The following table covers 15 crystals of space group P-4m2. Their volume per atom and band gap are not measured values but results of PBE+D3(BJ) calculations that I carried out with VASP.

| crystal | volume per atom (Å³) | band gap (eV) |
|---|---|---|
| LiGaS2 | 18.642 | 1.48 |
| GaInSb2 | 31.879 | 0.00 |
| SnSO | 18.763 | 0.71 |
| GaSbAs2 | 27.618 | 0.00 |
| HfSn3Se8 | 25.958 | 0.00 |
| MgHgCl4 | 26.992 | 2.41 |
| AlBP2 | 15.551 | 0.61 |
| SiGeS4 | 21.172 | 1.41 |
| GaInN2 | 13.524 | 0.27 |
| HgCdSe2 | 29.131 | 0.00 |
| CaHgCl4 | 25.742 | 1.43 |
| ZnHgCl4 | 26.371 | 2.27 |
| GaInAs2 | 25.658 | 0.00 |
| CdHgCl4 | 26.295 | 1.89 |
| GaInP2 | 22.766 | 0.95 |

Of the crystals in the table, GaInSb2 has the largest volume per atom (31.879 Å³) and GaInN2 the smallest (13.524 Å³). No clear trend links the band gaps in the table to the volumes per atom. Crystals that contain sulfur, of which there are 3, average 19.526 Å³ in volume per atom, while the others average 24.790 Å³.